Listed: distance to the site's neighbours, change in volume per atom and substitution energy of 11 point defects in crystals that contain selenium. All values were calculated with PBE in the unnamed plane-wave code.

| crystal | crystal structure | defect | mean distance to neighbours (Å) | change in volume (%) | substitution energy (eV) |
|---|---|---|---|---|---|
| HfPtSe2S2 | Imm2 | Bi-doped, cell of 24 atoms | 2.81 | 3.87 | 3.771 |
| MgZnSeS | P3m1 | Cl-doped, cell of 48 atoms | 2.66 | 1.62 | 1.119 |
| Cd2Hg2Te3Se | R3m | Sb-doped, cell of 32 atoms | 3.01 | 1.86 | 1.103 |
| Cd2TeSe | P-4m2 | V-doped, cell of 32 atoms | 2.62 | -0.89 | 1.092 |
| Cd2Hg2SeS3 | R3m | Sb-doped, cell of 32 atoms | 2.72 | 2.06 | 1.056 |
| Ga4FeAgSe8 | C2 | As-doped, cell of 28 atoms | 2.46 | -0.71 | 0.967 |
| Ti2SeS | Imm2 | Nb-doped, cell of 32 atoms | 2.57 | 0.28 | 0.931 |
| InCuSe2 | P-4m2 | Sn-doped, cell of 32 atoms | 2.76 | 0.88 | 0.914 |
| TiSe2O6 | P2_1/c | Ta-doped, cell of 36 atoms | 1.99 | 1.66 | 0.880 |
| Zn3CdTe2SeS | Cm | Br-doped, cell of 32 atoms | 2.89 | 3.44 | 0.845 |
| InAgSe2 | I-42d | Pb-doped, cell of 32 atoms | 2.96 | 3.43 | 0.462 |

A larger change in volume per atom tends to go with a larger distance to the site's neighbours, though not in every case. Against the tendency, the distance to the site's neighbours of Bi-doped HfPtSe2S2 is smaller than that of Sb-doped Cd2Hg2Te3Se (2.81 Å against 3.01 Å), although Bi-doped HfPtSe2S2 has the larger change in volume per atom (3.87 % against 1.86 %). The largest change in volume per atom in the table is found for Bi-doped HfPtSe2S2 (3.87 %), the smallest for V-doped Cd2TeSe (-0.89 %). The energies listed are for neutral defects, with the pure elements as the source and sink of the exchanged atoms.